Crystals of space group Cm: mean nearest-neighbour distance and density of states near the Fermi level

In Quantum ESPRESSO, with PBEsol, the mean nearest-neighbour distance and density of states near the Fermi level were calculated for 9 crystals of space group Cm, and the table reports the results.

```
crystal,mean nearest-neighbour distance (Å),DOS within 0.2 eV of the Fermi level (states/eV per atom)
Ti5Se3S,2.512,0.72
Zr5Se3S,2.690,0.65
RuTeS,2.404,0.60
Zn3CuO4,1.946,0.51
TiNbMo2N4,2.078,0.45
AuHgPbP2,2.493,0.35
WMoBiP3,2.405,0.20
B4PN3,1.626,0.18
AlB3AsN3,1.587,0.18
```

The density of states near the Fermi level and the mean nearest-neighbour distance tend to rise together: crystals with a higher density of states near the Fermi level mostly show a larger mean nearest-neighbour distance. With a density of states near the Fermi level of 0.51 states/eV per atom, Zn3CuO4 exceeds WMoBiP3 (0.20 states/eV per atom) in this respect, yet the mean nearest-neighbour distance of Zn3CuO4, 1.946 Å, is smaller than that of WMoBiP3, 2.405 Å. Also at odds with the tendency are RuTeS and AuHgPbP2. With 0.60 states/eV per atom against 0.35 states/eV per atom, RuTeS has the higher density of states near the Fermi level, while its mean nearest-neighbour distance is smaller (2.404 Å compared with 2.493 Å for AuHgPbP2). At 2.690 Å, the mean nearest-neighbour distance of Zr5Se3S is the largest in the set. That of AlB3AsN3, 1.587 Å, is the smallest.